## Computed electron affinity and ionisation energy for single layers

The electron affinity and ionisation energy reported here for 8 single layers are calculated values. They were obtained with GPAW, using r2SCAN.

\begin{tabular}{lrr}
\hline
crystal & electron affinity (eV) & ionisation energy (eV) \\
\hline
CdSnTeSe & 3.728 & 4.665 \\
Si5C3 & 3.306 & 4.967 \\
WMo2Se6 & 3.966 & 5.500 \\
AuBr & 3.292 & 5.640 \\
HfS3 & 4.734 & 6.245 \\
ZrSn2Se6 & 5.605 & 6.251 \\
CrAsS4 & 5.511 & 6.281 \\
ZrHf2Se2S4 & 5.061 & 6.345 \\
\hline
\end{tabular}

The electron affinity ranges from 3.292 eV for AuBr to 5.605 eV for ZrSn2Se6. Where the ionisation energy is higher, the electron affinity is mostly larger too. This trend is not followed by AuBr and CdSnTeSe. For AuBr, the ionisation energy is 5.640 eV and the electron affinity is 3.292 eV, while for CdSnTeSe they are 4.665 eV and 3.728 eV. Thus the ionisation energy of AuBr is higher, but its electron affinity is smaller. A mean electron affinity of 5.102 eV is obtained for the 3 crystals that contain sulfur, compared with 3.979 eV for the rest.